Crystals that contain antimony compared by estimated Vickers hardness and Poisson's ratio

The table below lists the calculated estimated Vickers hardness and Poisson's ratio of 13 crystals that contain antimony. All values were obtained with PET-OMat-S in UPET 0.3.1.

\begin{tabular}{lrrr}
\hline
crystal & structure & estimated Vickers hardness (GPa) & Poisson's ratio \\
\hline
AlIn6Sb4P3 & R3m & 3.3 & 0.286 \\
AlIn6Sb3As4 & R3m & 3.3 & 0.283 \\
AlInB2Sb4 & Cm & 4.3 & 0.277 \\
In4SbAsP2 & P-42m & 3.9 & 0.271 \\
Al2GaInSb4 & I-42m & 3.8 & 0.267 \\
Ga3InSbAs3 & Amm2 & 4.3 & 0.262 \\
GaIn2SbP2 & Imm2 & 4.6 & 0.258 \\
Ga3InSb4 & P-43m & 3.7 & 0.256 \\
Al3GaSb2As2 & Amm2 & 5.0 & 0.252 \\
AlGa3Sb3P & R3m & 4.7 & 0.247 \\
AlGa10InSb8As4 & P1 & 4.4 & 0.243 \\
Ga4Sb3As & P-43m & 4.5 & 0.238 \\
GaBSbAs & R3m & 7.3 & 0.233 \\
\hline
\end{tabular}

Among these crystals, AlIn6Sb4P3 has the highest Poisson's ratio, at 0.286, and GaBSbAs the lowest, at 0.233. A higher estimated Vickers hardness usually goes along with a lower Poisson's ratio, although the pattern is not strict. The tendency does not hold everywhere. For AlInB2Sb4, the estimated Vickers hardness is 4.3 GPa, above the 3.7 GPa of Ga3InSb4, but the Poisson's ratio of AlInB2Sb4, 0.277, is higher than that of Ga3InSb4, 0.256. A further departure from the trend concerns Al3GaSb2As2 and Ga4Sb3As. Although the estimated Vickers hardness of Al3GaSb2As2 is higher, at 5.0 GPa compared with 4.5 GPa, its Poisson's ratio is higher, with 0.252 against 0.238 for Ga4Sb3As. For the 9 members of the table that contain gallium, the mean Poisson's ratio comes to 0.251. The other crystals reach a mean of 0.279.

Whether all of these crystals can be prepared is not something these calculations can settle, and several of them have so far existed only in theory.